The table lists the ionisation energy and electron affinity of 10 films with (010) faces, calculated with HSE06@PBE in GPAW. All calculations start from structures previously relaxed with r2SCAN.

| crystal | crystal structure | film | ionisation energy (eV) | electron affinity (eV) |
|---|---|---|---|---|
| Au2O3(010) | Fdd2 | 6.4 Å | 7.361 | 6.326 |
| SiGeO4(010) | Pc | 21.2 Å | 9.391 | 4.453 |
| HfMoO5(010) | Cm | 7.7 Å | 8.154 | 4.308 |
| Ta2O5(010) | Cmmm | 19.5 Å | 6.823 | 3.989 |
| Al2GaAsP2(010) | Imm2 | 7.8 Å | 5.890 | 3.950 |
| BiSI(010) | Pnma | 4.2 Å | 6.872 | 3.847 |
| Al5GaSb6(010) | Cm | 19.8 Å | 5.049 | 3.815 |
| Al6SbAs3P2(010) | Cm | 12.1 Å | 5.607 | 3.543 |
| MgCd2Te2Se(010) | Cm | 6.7 Å | 6.044 | 3.473 |
| SiGe(010) | Cm | 7.9 Å, H-capped | 4.927 | 3.102 |

Of all entries, the ionisation energy is highest for SiGeO4(010), at 9.391 eV, and lowest for SiGe(010), at 4.927 eV. Crystals with a larger electron affinity tend to have a higher ionisation energy as well. The trend does not hold for Al5GaSb6(010) compared with MgCd2Te2Se(010). With an electron affinity of 3.815 eV against 3.473 eV, Al5GaSb6(010) still has the lower ionisation energy, 5.049 eV against 6.044 eV. For BiSI(010) and Al5GaSb6(010) the electron affinity nearly matches (3.847 eV, 3.815 eV), while the ionisation energy clearly does not (6.872 eV, 5.049 eV). The 4 crystals that contain oxygen have a mean ionisation energy of 7.932 eV. For the others, the mean is 5.731 eV.